The table below lists the minimum direct gaps of 8 crystals that contain antimony, calculated with HSE06 in the unnamed code. The geometries come from an earlier relaxation with PBE. Unlike the other columns, the mean atomic mass is derived from the formula rather than from the calculations.

\begin{tabular}{lrr}
\hline
crystal & minimum direct gap (eV) & mean atomic mass (u) \\
\hline
AlIn2Sb3 (P3m1) & 0.5 & 103.7 \\
V2MnCoSb2 (R3m) & 1.1 & 76.5 \\
Al2GaSb2As (P3m1) & 0.7 & 73.7 \\
Na3SbSe4 (I-43m) & 1.9 & 63.3 \\
Mg3Sb2 (Pn-3m) & 0.9 & 63.3 \\
Al6Sb3As2P (P31m) & 0.9 & 59.0 \\
Li4CuAgSb2 (R3m) & 1.2 & 55.3 \\
VGe2SbO6 (Amm2) & 2.6 & 41.4 \\
\hline
\end{tabular}

Of the crystals listed, VGe2SbO6 has the largest minimum direct gap, at 2.6 eV, and AlIn2Sb3 has the smallest, at 0.5 eV. Across the table, the mean atomic mass is usually lower where the minimum direct gap is larger. The tendency does not hold for V2MnCoSb2 and Mg3Sb2: V2MnCoSb2 has the larger minimum direct gap of the two, 1.1 eV against 0.9 eV, but its mean atomic mass, 76.5 u, is higher than that of Mg3Sb2, 63.3 u. The 3 crystals that contain aluminium have a mean minimum direct gap of 0.7 eV, compared with 1.5 eV for the rest.